Calculated densities of states near the Fermi level for crystals of three elements

Here you find calculated densities of states near the Fermi level for 8 crystals of three elements. The method is HSE12s, and the program is the unnamed code. Before these calculations, the structures were relaxed with a different method, r2SCAN. The mean atomic mass is not a calculated result. It follows from the formula.

| crystal | structure | mean atomic mass (u) | DOS within 0.2 eV of the Fermi level (states/eV per atom) |
|---|---|---|---|
| Zr3C2N | P-3m1 | 51.95 | 0.14 |
| Y4HfN5 | I4/m | 60.41 | 0.12 |
| Cu2GeTe3 | Imm2 | 97.09 | 0.07 |
| CoCuSn4 | P4/mmm | 99.55 | 0.31 |
| CuSnSb | Pmn2_1 | 101.34 | 0.36 |
| PtRhMo2 | Pmm2 | 122.47 | 0.48 |
| AuSnSb | Pmn2_1 | 145.81 | 0.35 |
| Ta2NbW5 | I4/mmm | 171.75 | 0.42 |

As a rule, a higher mean atomic mass comes with a higher density of states near the Fermi level. There may be exceptions. Take Cu2GeTe3 and Zr3C2N. The mean atomic mass of Cu2GeTe3 is higher (97.09 u vs. 51.95 u), but its density of states near the Fermi level is lower (0.07 states/eV per atom vs. 0.14 states/eV per atom). This goes against the trend. PtRhMo2 has the highest density of states near the Fermi level in the table, with 0.48 states/eV per atom. Cu2GeTe3 has the lowest density of states near the Fermi level, with 0.07 states/eV per atom.